For 16 crystals that contain copper, the net spin moment per atom and density of states near the Fermi level were calculated with LDA using FLEUR. The results are collected in the following table. Prior to these calculations, all structures had been relaxed using PBE.

```
crystal	net moment per atom (μB)	DOS within 0.2 eV of the Fermi level (states/eV per atom)
GdZnCu (Imm2)	2.4	0.90
Fe2CoCu (Pmmm)	1.6	1.02
EuCuO2 (R-3m)	1.5	1.23
Co7Cu (P4/mmm)	1.4	1.20
CoCu (NiAs type)	0.8	1.17
CoCu (C2/m)	0.8	0.93
Cr2CuS4 (P2/m)	0.7	0.58
Co2Cu2Ag (R-3m)	0.6	0.61
AlCoCu2 (Cmmm)	0.3	0.75
CoNi2Cu4Pt (P4mm)	0.3	1.07
CoCu2Ag3 (P4mm)	0.3	0.82
TiCuBi (P6_3/mmc)	0.2	1.24
TiCoCu2 (Pmmm)	0.1	0.67
Al2CoCu (P4/mmm)	0.0	0.54
NiCu (C2/m)	0.0	1.12
CsCuCl3 (P6_3/mmc)	0.0	1.29
```

For these crystals, knowing the density of states near the Fermi level gives little indication of the net spin moment per atom. EuCuO2 and TiCuBi have nearly the same density of states near the Fermi level (1.23 states/eV per atom and 1.24 states/eV per atom) but clearly different values of the net spin moment per atom (1.5 μB and 0.2 μB).